# Formation energies across crystals of four elements

Listed are 14 crystals of four elements with their formation energies, as calculated with PBE in GPAW. Mean atomic masses are taken from the formulas, not from the calculations. Not all of these crystals are necessarily possible to make. Calculations like these do not decide this, and some exist only on paper.

```json
[
  {"crystal": "AlNiCuRh (F-43m)", "mean atomic mass (u)": 63.03, "formation energy (eV/atom)": -0.351},
  {"crystal": "AlIn3BiP3 (Amm2)", "mean atomic mass (u)": 84.17, "formation energy (eV/atom)": -0.033},
  {"crystal": "ZrHfRe2Si2 (P-62m)", "mean atomic mass (u)": 116.38, "formation energy (eV/atom)": -0.764},
  {"crystal": "Zn2Hg3Te4Se (Cm)", "mean atomic mass (u)": 132.19, "formation energy (eV/atom)": -0.313},
  {"crystal": "Hf2TiRuN4 (Pmmm)", "mean atomic mass (u)": 70.24, "formation energy (eV/atom)": -1.104},
  {"crystal": "CdCo4HgO8 (F-43m)", "mean atomic mass (u)": 48.34, "formation energy (eV/atom)": -0.904},
  {"crystal": "LuScAsP (I-4m2)", "mean atomic mass (u)": 81.46, "formation energy (eV/atom)": -1.456},
  {"crystal": "YFeNi4C8 (F-43m)", "mean atomic mass (u)": 33.97, "formation energy (eV/atom)": 0.826},
  {"crystal": "AlInCu2O4 (P-3m1)", "mean atomic mass (u)": 41.61, "formation energy (eV/atom)": -1.467},
  {"crystal": "GaCd2CuSe4 (Cm)", "mean atomic mass (u)": 84.25, "formation energy (eV/atom)": -0.512},
  {"crystal": "BaSrAlGa7 (Cm)", "mean atomic mass (u)": 74.00, "formation energy (eV/atom)": -0.406},
  {"crystal": "Zn4Te2SeS (P4/mmm)", "mean atomic mass (u)": 78.47, "formation energy (eV/atom)": -0.245},
  {"crystal": "CoNi3Pt4Si8 (Pm)", "mean atomic mass (u)": 77.50, "formation energy (eV/atom)": -0.570},
  {"crystal": "KNb2BiO6 (P4/mmm)", "mean atomic mass (u)": 52.99, "formation energy (eV/atom)": -2.097}
]
```

The formation energy ranges from -2.097 eV/atom for KNb2BiO6 to 0.826 eV/atom for YFeNi4C8. The mean atomic mass and the formation energy show no clear relation in this table.